Calculated volume per atom and density of crystals of space group P3m1 that contain tin

Calculations with PET-OMAD-S in UPET 0.3.1 supply the volume per atom and density of the 9 crystals of space group P3m1 that contain tin gathered in the following table. The mean atomic mass in the table is not a result of the calculations but follows from the formula.

| crystal | volume per atom (Å³) | mean atomic mass (u) | density (g/cm³) |
|---|---|---|---|
| Si4Sn5C7 | 14.607 | 49 | 5.61 |
| Nb3Ge2SnC2 | 17.367 | 71 | 6.77 |
| Ag2PdSn | 17.994 | 110 | 10.17 |
| Au3PdSn | 19.123 | 163 | 14.17 |
| GeSn2C | 21.597 | 81 | 6.19 |
| Si3Ge4Sn | 22.909 | 62 | 4.47 |
| Si3Sn | 23.247 | 51 | 3.62 |
| Ge5Sn3 | 27.114 | 90 | 5.51 |
| K2GeSnSb2 | 33.443 | 86 | 4.25 |

- Broadly, the density and the volume per atom move in opposite directions, with some exceptions.
- For Au3PdSn, the density of 14.17 g/cm³ exceeds the 5.61 g/cm³ of Si4Sn5C7, yet its volume per atom is larger, 19.123 Å³ against 14.607 Å³, contrary to the trend.
- Heavier atoms explain why Au3PdSn is denser than Si4Sn5C7: its mean atomic mass is 163 u, against 49 u, while its volume per atom is the larger.
- For the 3 crystals that contain carbon, the volume per atom averages 17.857 Å³, whereas the other crystals average 23.972 Å³.
- Despite almost equal densities, 5.61 g/cm³ for Si4Sn5C7 and 5.51 g/cm³ for Ge5Sn3, the two differ clearly in volume per atom: 14.607 Å³ against 27.114 Å³.